Band gap, elastic constant C13 and Young's modulus for a set of crystals of space group P-42_1m

Below are band gap, elastic constant C13 and Young's modulus of 10 crystals of space group P-42_1m. They come from PBE calculations run in the unnamed plane-wave code. Calculations with PBE usually underestimate band gaps compared with measurement.

```
crystal     band gap (eV)  C13 (GPa)  Young's modulus (GPa)
AlGaTeO6            1.295      127.0                    278
SiGeO4              2.652      165.9                    384
TiNbO4              0.000      147.2                    245
SnSiO4              1.781      148.0                    305
Lu2Si3N4O3          2.614       75.2                    226
Y2Si3N4O3           2.838       77.9                    228
TiRuO4              0.000      187.9                    253
La2Si3N4O3          2.923       85.9                    206
AlGaSeO6            0.554      126.6                    281
AlGaWO6             1.379      131.4                    284
```

For the elastic constant C13, Lu2Si3N4O3 marks the low end of the table and TiRuO4 the high end. Sorting by the Young's modulus roughly sorts the crystals by the elastic constant C13 as well, in the same direction. AlGaSeO6 and TiNbO4 go against the tendency. The Young's modulus is higher for AlGaSeO6, at 281 GPa against 245 GPa. Its elastic constant C13 is still lower, at 126.6 GPa against 147.2 GPa. A further exception is AlGaWO6 compared with TiRuO4. The Young's modulus of AlGaWO6 is higher: 284 GPa versus 253 GPa. Its elastic constant C13 is still lower: 131.4 GPa versus 187.9 GPa. The 3 crystals that contain nitrogen have a mean elastic constant C13 of 79.7 GPa. The others average 147.7 GPa.